Below you will find 20 crystals that contain nitrogen, together with their effective electron mass, effective hole mass and formation energy. These numbers were calculated using CP2K 2026.2 and LDA. Unlike the other columns, the mean atomic mass is simply worked out from the formula of each crystal.

| crystal | electron mass (mₑ) | mean atomic mass (u) | hole mass (mₑ) | formation energy (eV/atom) |
|---|---|---|---|---|
| As3N5 (Imm2) | 0.36 | 37 | 1.4 | 0.44 |
| GaB3As2N2 (Pmm2) | 0.43 | 35 | 0.3 | 0.03 |
| InBN2 (P3m1) | 0.21 | 38 | 0.4 | -0.16 |
| GaInN2 (Pmc2_1) | 0.08 | 53 | 0.2 | -0.48 |
| Al6As3P2N (P31m) | 0.18 | 39 | 0.3 | -0.64 |
| Al3B3PN5 (Amm2) | 0.48 | 18 | 1.3 | -0.80 |
| GaN (zinc blende) | 0.17 | 42 | 0.4 | -0.80 |
| Ge2SiN4 (P2_1/m) | 0.41 | 33 | 1.2 | -0.81 |
| AlInB2N4 (Cm) | 0.32 | 27 | 1.0 | -0.86 |
| InAlN2 (R3m) | 0.15 | 42 | 0.4 | -0.87 |
| AlGa2BN4 (R3m) | 0.40 | 29 | 0.6 | -0.99 |
| Al3GaIn2N6 (Cm) | 0.22 | 39 | 0.6 | -1.05 |
| YInN2 (R-3m) | 0.20 | 58 | 0.6 | -1.11 |
| Mg2SiGeN4 (Pc) | 0.32 | 26 | 1.4 | -1.20 |
| Ga4N3F3 (C2) | 0.21 | 38 | 1.1 | -1.37 |
| Sc2AlInN4 (P-4m2) | 0.33 | 36 | 5.8 | -1.42 |
| Sc2AlInN4 (R-3m) | 0.51 | 36 | 0.6 | -1.53 |
| Sc2Al2InN5 (R-3m) | 0.39 | 33 | 0.6 | -1.54 |
| YScAl2N4 (Cm) | 0.33 | 30 | 0.5 | -1.75 |
| Y2ScAlN4 (Pmm2) | 0.40 | 38 | 0.4 | -1.82 |

Broadly speaking, where the effective electron mass is larger, the mean atomic mass is lower. Compare Sc2AlInN4 (R-3m) with Mg2SiGeN4. Although Sc2AlInN4 (R-3m) has the larger effective electron mass of the two (0.51 mₑ and 0.32 mₑ), its mean atomic mass of 36 u is higher than the 26 u of Mg2SiGeN4. Comparing Y2ScAlN4 with AlInB2N4 gives another counter-example. Of the two, Y2ScAlN4 has the larger effective electron mass, 0.40 mₑ rather than 0.32 mₑ, and yet the mean atomic mass of Y2ScAlN4, 38 u, is higher than the 27 u found for AlInB2N4.